## Fermi velocity and product of resistivity and mean free path of crystals of space group R-3m

The table lists the Fermi velocity and product of resistivity and mean free path of 9 crystals of space group R-3m. All values were calculated with PBEsol in VASP 6.6.1.

| crystal | mean Fermi velocity (×10⁵ m/s) | resistivity × mean free path (×10⁻¹⁶ Ω m²) |
|---|---|---|
| TaSiB2 | 5.6 | 7.264 |
| AlCoCu2 | 3.6 | 8.964 |
| ScTiN2 | 5.9 | 9.723 |
| ScHfN2 | 8.8 | 10.226 |
| TaSiC2 | 6.7 | 10.427 |
| Sc2AsS | 6.2 | 14.060 |
| Sc2AsSe | 5.8 | 14.339 |
| Sc2AsO | 4.3 | 14.383 |
| La2HC | 4.2 | 17.836 |

In the table, the product of resistivity and mean free path ranges from 7.264 ×10⁻¹⁶ Ω m² for TaSiB2 to 17.836 ×10⁻¹⁶ Ω m² for La2HC. So La2HC has the largest product of resistivity and mean free path and TaSiB2 the smallest product of resistivity and mean free path. For these crystals, the product of resistivity and mean free path does not follow the Fermi velocity in any clear way. For Fermi velocity, ScTiN2 and Sc2AsSe are almost equal (5.9 ×10⁵ m/s and 5.8 ×10⁵ m/s). For product of resistivity and mean free path, they are clearly apart (9.723 ×10⁻¹⁶ Ω m² and 14.339 ×10⁻¹⁶ Ω m²). In the series Sc2AsO 14.383 ×10⁻¹⁶ Ω m², Sc2AsS 14.060 ×10⁻¹⁶ Ω m², Sc2AsSe 14.339 ×10⁻¹⁶ Ω m², one element moves down its group. The product of resistivity and mean free path does not change in one direction only. The mean product of resistivity and mean free path is 14.261 ×10⁻¹⁶ Ω m² for the 3 crystals that contain arsenic. It is 10.740 ×10⁻¹⁶ Ω m² for the other crystals.